Computed with LAK (VASP 6.6.1): band gap and effective electron mass for 8 crystals of four elements. All structures had been relaxed with r2SCAN before these runs.

\begin{tabular}{lrr}
\hline
crystal & band gap (eV) & electron mass (mₑ) \\
\hline
BaCaHf2O6 (P4/mmm) & 4.5 & 0.509 \\
Cd6Te4SeS (Cm) & 1.0 & 0.115 \\
BaCaTi2O6 (P4/mmm) & 2.4 & 0.651 \\
La2YAl3O9 (P4/mmm) & 3.9 & 0.533 \\
BaSrZr2O6 (Pmma) & 4.1 & 0.602 \\
NaTeHO4 (P2\_1/c) & 3.1 & 0.517 \\
BaCaZr2O6 (P4/mmm) & 4.0 & 0.535 \\
ZrAl2PbO6 (I-42m) & 2.3 & 0.992 \\
\hline
\end{tabular}

In this set, the effective electron mass shows no clear trend with the band gap.